### Table of mean nearest-neighbour distance, ionisation energy, surface energy and electron affinity for films that contain germanium

The table below lists the mean nearest-neighbour distance, ionisation energy, surface energy and electron affinity of 16 films that contain germanium, calculated with PBE in VASP 6.6.1.

| crystal | crystal structure | film | mean nearest-neighbour distance (Å) | ionisation energy (eV) | surface energy (J/m²) | electron affinity (eV) |
|---|---|---|---|---|---|---|
| MgGeP2(110) | I-42d | 8.2 Å | 2.36 | 5.40 | 0.7 | 4.36 |
| GeSn2Te2Se(11-20) | P3m1 | 6.5 Å | 2.74 | 4.68 | 0.3 | 4.15 |
| ZnGeP2(110) | I-42d | 3.9 Å | 2.27 | 5.71 | 0.6 | 4.38 |
| HfGeO4(100) | I-4m2 | 5.8 Å | 1.87 | 6.41 | 0.7 | 4.01 |
| GePb3C2(11-20) | P3m1 | 8.0 Å | 2.32 | 4.19 | 0.5 | 4.11 |
| GeO2(001) | P4_2/mnm | 7.3 Å | 1.85 | 7.07 | 2.0 | 6.60 |
| Ge2BiSbTe5(010) | Cm | 9.3 Å | 2.82 | 4.62 | 0.2 | 4.50 |
| GeTe(11-20) | R3m | 12.7 Å | 2.81 | 4.76 | 0.2 | 4.10 |
| SiGeO4(100) | P-42_1m | 6.5 Å | 1.78 | 8.44 | 0.8 | 5.59 |
| Si4GeC(010) | Cm | 7.2 Å | 2.03 | 4.91 | 1.2 | 4.80 |
| ZnGeN2(11-20) | R3m | 6.4 Å | 1.86 | 5.60 | 1.1 | 4.89 |
| TiGeO4(010) | Cmmm | 16.3 Å | 1.90 | 7.60 | 0.8 | 6.56 |
| CuAgGeSe3(010) | Cm | 8.2 Å | 2.41 | 5.21 | 0.2 | 4.62 |
| GeSnO4(001) | P2_1/c | 7.5 Å | 1.90 | 7.43 | 1.2 | 6.61 |
| Ge2SiN4(010) | P2_1/m | 6.1 Å | 1.73 | 6.15 | 2.1 | 4.86 |
| In2Ge2O7(110) | C2/m | 16.0 Å | 1.84 | 7.36 | 0.8 | 5.88 |

A larger mean nearest-neighbour distance tends to come with a lower ionisation energy in this table. TiGeO4(010) does not fit this tendency. Its mean nearest-neighbour distance is larger than that of Ge2SiN4(010) (1.90 Å against 1.73 Å), yet its ionisation energy is higher (7.60 eV against 6.15 eV). On average, the ionisation energy comes to 7.38 eV for the 6 crystals that contain oxygen and to 5.12 eV for the remaining ones.